### Computed maximum atomic spin moment and maximum gap near the Fermi level, silver-doped crystals that contain oxygen

For 16 silver-doped crystals that contain oxygen, the table shows maximum atomic spin moment and maximum gap near the Fermi level. These are results of PBE calculations run in VASP 6.6.1.

```json
[
  {"crystal": "SiO2", "crystal structure": "P3_221", "defect": "Ag-doped, cell of 27 atoms", "max. spin moment of an atom (μB)": 0.17, "max. gap near the Fermi level (eV)": 3.7},
  {"crystal": "Mg2SiO4", "crystal structure": "spinel", "defect": "Ag-doped, cell of 56 atoms", "max. spin moment of an atom (μB)": 0.38, "max. gap near the Fermi level (eV)": 3.2},
  {"crystal": "Si3GeO8", "crystal structure": "C2/m", "defect": "Ag-doped, cell of 36 atoms", "max. spin moment of an atom (μB)": 0.36, "max. gap near the Fermi level (eV)": 2.5},
  {"crystal": "Si3SnO8", "crystal structure": "Immm", "defect": "Ag-doped, cell of 48 atoms", "max. spin moment of an atom (μB)": 0.38, "max. gap near the Fermi level (eV)": 2.5},
  {"crystal": "TiSiO4", "crystal structure": "I-4", "defect": "Ag-doped, cell of 24 atoms", "max. spin moment of an atom (μB)": 0.14, "max. gap near the Fermi level (eV)": 2.4},
  {"crystal": "HfSiO4", "crystal structure": "F-43m", "defect": "Ag-doped, cell of 24 atoms", "max. spin moment of an atom (μB)": 0.17, "max. gap near the Fermi level (eV)": 2.4},
  {"crystal": "MgGeO3", "crystal structure": "R-3", "defect": "Ag-doped, cell of 40 atoms", "max. spin moment of an atom (μB)": 0.41, "max. gap near the Fermi level (eV)": 2.1},
  {"crystal": "ZnBeO2", "crystal structure": "I-42d", "defect": "Ag-doped, cell of 40 atoms", "max. spin moment of an atom (μB)": 0.32, "max. gap near the Fermi level (eV)": 1.8},
  {"crystal": "Mg4ZnO5", "crystal structure": "R-3m", "defect": "Ag-doped, cell of 40 atoms", "max. spin moment of an atom (μB)": 0.36, "max. gap near the Fermi level (eV)": 1.6},
  {"crystal": "SrCu2O2", "crystal structure": "I4_1/amd", "defect": "Ag-doped, cell of 30 atoms", "max. spin moment of an atom (μB)": 0.09, "max. gap near the Fermi level (eV)": 1.3},
  {"crystal": "Ti2CdNiO6", "crystal structure": "R3", "defect": "Ag-doped, cell of 40 atoms", "max. spin moment of an atom (μB)": 1.59, "max. gap near the Fermi level (eV)": 1.2},
  {"crystal": "MgZn3O4", "crystal structure": "P3m1", "defect": "Ag-doped, cell of 32 atoms", "max. spin moment of an atom (μB)": 0.29, "max. gap near the Fermi level (eV)": 0.8},
  {"crystal": "SnSiO4", "crystal structure": "Cmmm", "defect": "Ag-doped, cell of 24 atoms", "max. spin moment of an atom (μB)": 0.26, "max. gap near the Fermi level (eV)": 0.7},
  {"crystal": "MgCdSn2O6", "crystal structure": "R3", "defect": "Ag-doped, cell of 40 atoms", "max. spin moment of an atom (μB)": 0.41, "max. gap near the Fermi level (eV)": 0.5},
  {"crystal": "Mn3Zn2O8", "crystal structure": "P6_3mc", "defect": "Ag-doped, cell of 26 atoms", "max. spin moment of an atom (μB)": 2.77, "max. gap near the Fermi level (eV)": 0.5},
  {"crystal": "MgZn2CdO4", "crystal structure": "Pm", "defect": "Ag-doped, cell of 32 atoms", "max. spin moment of an atom (μB)": 0.28, "max. gap near the Fermi level (eV)": 0.4}
]
```

At the top of the range in maximum gap near the Fermi level stands Ag-doped SiO2, with 3.7 eV. At the bottom stands Ag-doped MgZn2CdO4, with 0.4 eV. No clear pattern links the maximum gap near the Fermi level to the maximum atomic spin moment among these crystals.